# Crystals of space group P4/mmm that contain oxygen: elastic constant C12, Poisson's ratio, product of resistivity and mean free path and shear modulus

This table holds elastic constant C12, Poisson's ratio, product of resistivity and mean free path and shear modulus for 6 crystals of space group P4/mmm that contain oxygen, all calculated in the unnamed plane-wave code at the PBEsol level.

```
crystal  C12 (GPa)  Poisson's ratio  resistivity × mean free path (×10⁻¹⁶ Ω m²)  shear modulus (GPa)
Y2Sc2O       39.19           0.2403                                       12.50                 46.6
SrAgO2      116.36           0.2868                                       21.18                 52.8
CaCuO2      161.28           0.2751                                       18.27                 71.4
Zr2Hf2O     110.37           0.2768                                       10.62                 73.9
ZrHfCO      232.56           0.2669                                        8.40                133.8
HfTiCO      231.90           0.2459                                        8.14                155.9
```

SrAgO2 has the largest product of resistivity and mean free path, 21.18 ×10⁻¹⁶ Ω m². HfTiCO has the smallest, 8.14 ×10⁻¹⁶ Ω m². Crystals with a larger product of resistivity and mean free path mostly have a lower shear modulus. An exception: SrAgO2 has a larger product of resistivity and mean free path than Y2Sc2O (21.18 ×10⁻¹⁶ Ω m², 12.50 ×10⁻¹⁶ Ω m²), while its shear modulus of 52.8 GPa is higher than the 46.6 GPa of Y2Sc2O. Mean product of resistivity and mean free path: 9.05 ×10⁻¹⁶ Ω m² for the 3 crystals that contain hafnium, 17.32 ×10⁻¹⁶ Ω m² for the rest.